**Calculated bulk modulus, volume per atom and shear modulus of crystals that contain carbon**

For 9 crystals that contain carbon we ran PET-MAD-S 1.6 calculations in UPET. The table shows the resulting bulk modulus, volume per atom and shear modulus.

```
crystal	structure	bulk modulus (GPa)	volume per atom (Å³)	shear modulus (GPa)
Ge3C	C2/m	67.7	16.8	23.0
MgSnCS	R3m	55.0	20.5	25.1
GaIn3Tl4C6	Pm	81.8	17.8	34.6
ZnGeCS	Pmm2	106.4	15.5	62.0
Si12GeC3	R3	114.6	14.7	70.2
Nb6CN5	P2/m	269.0	11.0	95.5
NbW2CN2	Pm	289.5	11.2	138.5
HfTa5C6	P-3m1	251.9	11.3	144.5
TaW2Mo2C5	P3m1	292.0	10.7	198.6
```

MgSnCS comes out on top in volume per atom, at 20.5 Å³, while TaW2Mo2C5 sits at the bottom with 10.7 Å³. If you compare pairs of crystals, the one with the larger volume per atom mostly has the lower bulk modulus. The tendency does not hold for GaIn3Tl4C6 and Ge3C. The volume per atom of GaIn3Tl4C6 is 17.8 Å³ and that of Ge3C is 16.8 Å³, but the bulk modulus of GaIn3Tl4C6 (81.8 GPa) is higher than that of Ge3C (67.7 GPa).

Whether all of these crystals can be made is not something these calculations answer. Some of them exist only on paper so far.